**Young's modulus, elastic constant C12 and elastic constant C13 of crystals that contain copper**

For 10 crystals that contain copper we have calculated the Young's modulus, elastic constant C12 and elastic constant C13 with MACE-MPA-0, and the runs were done in MACE 0.3.16. The results are tabulated below.

| crystal | Young's modulus (GPa) | C12 (GPa) | C13 (GPa) |
|---|---|---|---|
| AlInCu2S4 (P-3m1) | 42.10 | 37.55 | 42 |
| BaCu2B2O6 (I4/mcm) | 58.89 | 87.29 | 17 |
| Al3CuAg (R3m) | 77.96 | 70.31 | 68 |
| Ti2CuIr (P4/mmm) | 84.05 | 157.27 | 153 |
| Cu2Si (P-62m) | 88.24 | 116.75 | 80 |
| V3Cu3Sn2 (P-6m2) | 116.21 | 96.41 | 66 |
| GaCuSi2O6 (R3) | 130.38 | 158.64 | 96 |
| Ti2GaCuO6 (R3) | 163.02 | 163.59 | 104 |
| TaCo3CuW (R3m) | 208.76 | 197.69 | 164 |
| NiCuIr2 (I4/mmm) | 257.11 | 215.46 | 215 |

- On the whole, crystals with a higher Young's modulus also have a higher elastic constant C12. The tendency is not without exceptions.
- V3Cu3Sn2 goes against this: its Young's modulus is higher than that of Ti2CuIr (116.21 GPa against 84.05 GPa), yet its elastic constant C12 is lower (96.41 GPa against 157.27 GPa).
- The highest Young's modulus in the table belongs to NiCuIr2 (257.11 GPa), and the lowest to AlInCu2S4 (42.10 GPa).